The table lists density, volume per atom and Fermi velocity for 9 crystals of space group P3m1, calculated with LDA in VASP. The mean atomic mass column comes from the formula, not from the calculations.

```
crystal,mean atomic mass (u),density (g/cm³),volume per atom (Å³),mean Fermi velocity (×10⁵ m/s)
GaCuO2,41.3,6.0,11.452,1.242
CdNiO2,50.8,6.6,12.766,1.821
GaAuSe2,106.2,7.2,24.440,3.144
TaNbP2,84.0,7.5,18.465,2.267
PdTeSe,104.3,8.3,20.971,6.449
OsPbAsP,125.8,9.0,23.326,4.671
HfNbN2,74.9,9.3,13.429,2.644
TaNbN2,75.5,9.9,12.649,3.325
NiAuSnSb,124.0,10.8,19.091,7.510
```

On the whole, mean atomic mass follows volume per atom: the larger the volume per atom, the higher the mean atomic mass, with exceptions. Compare CdNiO2 and TaNbN2. CdNiO2 has a larger volume per atom (12.766 Å³ vs 12.649 Å³), but its mean atomic mass is lower: 50.8 u vs 75.5 u. Volume per atom is largest for GaAuSe2 (24.440 Å³) and smallest for GaCuO2 (11.452 Å³).